For 9 crystals that contain zinc, the minimum direct gap, effective electron mass, density and mean nearest-neighbour distance were determined by calculation. The method was LDA and the code was SIESTA 5.4.2.

```
crystal	structure	minimum direct gap (eV)	electron mass (mₑ)	density (g/cm³)	mean nearest-neighbour distance (Å)
MgZnSe2	R-3m	0.7	0.204	5.4	2.656
Mg3Zn2Hg3Se8	Cmm2	0.7	0.075	5.8	2.503
ZnCdSe2	P-4m2	0.8	0.072	5.6	2.488
Zn7SeS6	Imm2	2.0	0.159	4.6	2.297
ZnCdSnO4	Imma	0.4	0.182	6.8	2.036
Sc3Zn2InO8	R-3m	3.1	0.354	5.2	2.024
ZnCdGeO4	Imma	0.7	0.200	6.5	1.964
ZnCdSiO4	Imma	1.3	0.263	6.0	1.878
MgZnW2O8	P2	3.1	1.611	7.6	1.866
```

Of the crystals considered, MgZnW2O8 has the largest effective electron mass, at 1.611 mₑ, whereas ZnCdSe2 has the smallest, at 0.072 mₑ. On the whole, the data show an inverse tendency, with a smaller effective electron mass mostly found alongside a larger mean nearest-neighbour distance. MgZnSe2 and Zn7SeS6 run counter to this tendency. The mean nearest-neighbour distance of MgZnSe2 (2.656 Å) exceeds that of Zn7SeS6 (2.297 Å), whereas the effective electron mass of MgZnSe2 (0.204 mₑ) is larger than that of Zn7SeS6 (0.159 mₑ). A monotonic decrease in the effective electron mass is found for ZnCdSiO4 0.263 mₑ, ZnCdGeO4 0.200 mₑ, ZnCdSnO4 0.182 mₑ, whose members differ by one element from the same group. ZnCdSiO4 and MgZnW2O8 have nearly the same mean nearest-neighbour distance (1.878 Å and 1.866 Å) but clearly different values of the effective electron mass (0.263 mₑ and 1.611 mₑ). Among the 3 crystals that contain magnesium, the mean effective electron mass is 0.630 mₑ. The remaining crystals have a mean of 0.205 mₑ.